The entries of the following table give the substitution energy, distance to the site's neighbours and change in volume per atom of 9 point defects in crystals that contain ruthenium, as computed with PET-OMat-S in UPET 0.3.1.

| crystal | crystal structure | defect | substitution energy (eV) | mean distance to neighbours (Å) | change in volume (%) |
|---|---|---|---|---|---|
| Hf3Ru3As2P | P-6 | Pb-doped, cell of 27 atoms | 2.5 | 2.783 | 2.70 |
| Co3Ru2Si5 | P4/mmm | Ga-doped, cell of 40 atoms | 2.9 | 2.686 | 1.72 |
| Ba2ZrRuO6 | P4/mmm | Cs-doped, cell of 40 atoms | 3.5 | 3.023 | 0.27 |
| Ti2RuRe | Heusler | V-doped, cell of 32 atoms | 0.8 | 2.725 | 0.25 |
| Al5Cu3Ru2 | P4/mmm | Zn-doped, cell of 40 atoms | 1.6 | 2.793 | 0.25 |
| TaNbRu6 | P4/mmm | Ir-doped, cell of 32 atoms | -0.8 | 2.763 | 0.09 |
| Pd3Ru3Re2 | C2/m | Fe-doped, cell of 32 atoms | 0.1 | 2.729 | -0.39 |
| Hf3Ru2 | P6_3/m | Co-doped, cell of 30 atoms | -0.4 | 2.255 | -1.21 |
| TiRuTe | half-Heusler | Se-doped, cell of 24 atoms | 0.2 | 2.605 | -1.32 |

Sorting the crystals by change in volume per atom reveals a general tendency for the substitution energy to be higher where the change in volume per atom is larger. Comparing Ir-doped TaNbRu6 with Se-doped TiRuTe shows a departure from the tendency: Ir-doped TaNbRu6 has the larger change in volume per atom (0.09 % versus -1.32 %) but the lower substitution energy (-0.8 eV versus 0.2 eV). The two ends of the range in substitution energy are marked by Cs-doped Ba2ZrRuO6, with 3.5 eV, and by Ir-doped TaNbRu6, with -0.8 eV. Here the defects carry no charge, and each energy refers to exchange of atoms with the pure elements.